# Table of band gap and effective hole mass for crystals that contain selenium

Using VASP with vdW-DF-cx, we calculated the band gap and effective hole mass of 6 crystals that contain selenium. Here are the numbers. The geometries come from an earlier relaxation with PBE+D3(BJ).

```
crystal,structure,band gap (eV),hole mass (mₑ)
ZrTiSeS5,Pm,0.5,0.616
WSe2,P6_3/mmc,0.8,0.836
ZrSnSe2S2,P-3m1,0.3,0.531
W2MoSe3S3,Cm,0.8,0.763
W4Se3S5,P3m1,0.7,0.813
Mo3SeS5,Cm,0.7,0.723
```

The effective hole mass and the band gap mostly move together here. A crystal with a larger effective hole mass usually also has a larger band gap. For W4Se3S5 against W2MoSe3S3 it works the other way: the larger effective hole mass belongs to W4Se3S5 (0.813 mₑ against 0.763 mₑ), but the band gap of W4Se3S5 is smaller (0.7 eV against 0.8 eV). The mean effective hole mass is 0.804 mₑ for the group of 3 crystals that contain tungsten, against 0.623 mₑ outside that group.